# Calculated band gaps for crystals of space group Cm

The table below lists the band gaps of 8 crystals of space group Cm, calculated with r2SCAN in VASP 6.6.1. The structures were not relaxed in these runs. They had been relaxed earlier with PBE. No calculation was needed for the mean atomic mass, which followed from the formula.

| crystal | mean atomic mass (u) | band gap (eV) |
|---|---|---|
| Hf2Ta3WC6 | 96 | 0.00 |
| Ta5VC2N4 | 86 | 0.00 |
| CuRh | 83 | 0.00 |
| AlGa4As5 | 68 | 0.93 |
| Hf2WMoO10 | 57 | 0.80 |
| Al2CuAg | 56 | 0.00 |
| Y4S5O | 53 | 2.30 |
| YSc2In3N6 | 51 | 1.88 |

In most cases, the crystals with the larger band gap showed the lower mean atomic mass. The trend did not hold for AlGa4As5 compared with Al2CuAg. Although AlGa4As5 had the larger band gap (0.93 eV versus 0.00 eV), its mean atomic mass (68 u) was higher than that of Al2CuAg (56 u).

These calculations did not establish whether every crystal listed could be made. Some of them existed only on paper.